Elemental crystals and their calculated maximum zone-centre phonon frequency without LO shift, volume per atom, density and minimum optical phonon frequency

Calculated values of the maximum zone-centre phonon frequency without LO shift, volume per atom, density and minimum optical phonon frequency for 6 elemental crystals are summarized below. The calculations used PBE+D3 as implemented in CP2K.

\begin{tabular}{lrrrr}
\hline
crystal & max. phonon at Γ, no LO shift (cm⁻¹) & volume per atom (Å³) & density (g/cm³) & min. optical phonon at Γ (cm⁻¹) \\
\hline
S (P3\_121) & 471.81 & 25.9 & 2.1 & 112.0 \\
Te (P3\_221) & 126.07 & 33.4 & 6.3 & 79.8 \\
Te (P3\_121) & 125.73 & 33.4 & 6.3 & 78.7 \\
In (Cmce) & 151.08 & 29.8 & 6.4 & 48.3 \\
Sb (R-3m) & 146.63 & 31.4 & 6.4 & 103.1 \\
Au (hcp) & 148.67 & 17.2 & 19.0 & 33.6 \\
\hline
\end{tabular}

In general, the maximum zone-centre phonon frequency without LO shift is lower where the volume per atom is larger, with some exceptions. An example that departs from the trend is S. Its volume per atom of 25.9 Å³ lies above the 17.2 Å³ of Au, yet its maximum zone-centre phonon frequency without LO shift is higher: 471.81 cm⁻¹ against 148.67 cm⁻¹.